The mean nearest-neighbour distance and density in this table rest on calculations with PBEsol in the unnamed plane-wave code and cover 15 crystals of three elements. The mean atomic mass listed here derives from the formula and needs no calculation.

| crystal | structure | mean nearest-neighbour distance (Å) | density (g/cm³) | mean atomic mass (u) |
|---|---|---|---|---|
| In2SbAs | Pmn2_1 | 2.68 | 5.7 | 106.6 |
| ScTl3C3 | P6_3/mmc | 2.33 | 9.9 | 99.2 |
| Ta2CN | Cmc2_1 | 2.22 | 14.7 | 97.0 |
| ScPd2Sn | Heusler | 2.81 | 9.1 | 94.1 |
| TaNbN2 | Amm2 | 2.19 | 12.0 | 75.5 |
| Hf2TiN3 | P2_1/m | 2.18 | 11.5 | 74.5 |
| AlCuRu2 | Heusler | 2.56 | 9.5 | 73.2 |
| InAgO2 | R-3m | 2.09 | 7.2 | 63.7 |
| Nd2MnO4 | I4/mmm | 2.13 | 7.4 | 58.2 |
| BaRuO3 | cubic perovskite | 2.15 | 7.6 | 57.3 |
| ZnCdO2 | Cm | 2.02 | 6.3 | 52.4 |
| VMoN2 | P-6m2 | 2.09 | 7.9 | 43.7 |
| MgZnS2 | R3m | 2.36 | 3.1 | 38.5 |
| TaSi4C5 | P3m1 | 1.91 | 5.3 | 35.3 |
| Si3Ge3N8 | Cc | 1.76 | 4.3 | 29.6 |

- The table shows a tendency for the mean atomic mass to be higher when the mean nearest-neighbour distance is larger.
- One exception involves MgZnS2 and InAgO2. The mean nearest-neighbour distance of MgZnS2 (2.36 Å) exceeds that of InAgO2 (2.09 Å), while its mean atomic mass (38.5 u) is lower than that of InAgO2 (63.7 u).
- Another exception appears with Ta2CN and AlCuRu2. Although AlCuRu2 has the larger mean nearest-neighbour distance, 2.56 Å compared with 2.22 Å for Ta2CN, its mean atomic mass of 73.2 u is lower than that of Ta2CN, which is 97.0 u.
- The mean nearest-neighbour distance hardly differs between ScTl3C3 and MgZnS2, at 2.33 Å and 2.36 Å, while the mean atomic mass differs clearly, at 99.2 u and 38.5 u.
- No crystal here exceeds ScPd2Sn in mean nearest-neighbour distance (2.81 Å), and none falls below Si3Ge3N8 (1.76 Å).